Mean nearest-neighbour distance, layer spacing and energy above the bulk of sheets that contain chromium

We take 6 sheets that contain chromium and compare their mean nearest-neighbour distance, layer spacing and energy above the bulk, calculated with MACE-MPA-0+D3(BJ) using MACE 0.3.16.

| crystal | mean nearest-neighbour distance (Å) | layer spacing (Å) | energy above the bulk (J/m²) |
|---|---|---|---|
| CrTeO6 | 1.7392 | 4.865 | 0.2 |
| CrSiTe3 | 2.5246 | 6.815 | 0.4 |
| CrBr2 | 2.5329 | 6.152 | 0.3 |
| Cr2SiGeTe6 | 2.5561 | 6.787 | 0.5 |
| CrGeTe3 | 2.5957 | 6.624 | 0.5 |
| CrI3 | 2.7106 | 6.582 | 0.3 |

As the layer spacing goes up, the energy above the bulk mostly goes up with it. CrSiTe3 breaks this: its layer spacing is larger than that of CrGeTe3, 6.815 Å against 6.624 Å, yet its energy above the bulk is lower, 0.4 J/m² against 0.5 J/m². Compare CrGeTe3 and CrI3: the layer spacing is almost equal (6.624 Å against 6.582 Å), the energy above the bulk is not (0.5 J/m² against 0.3 J/m²).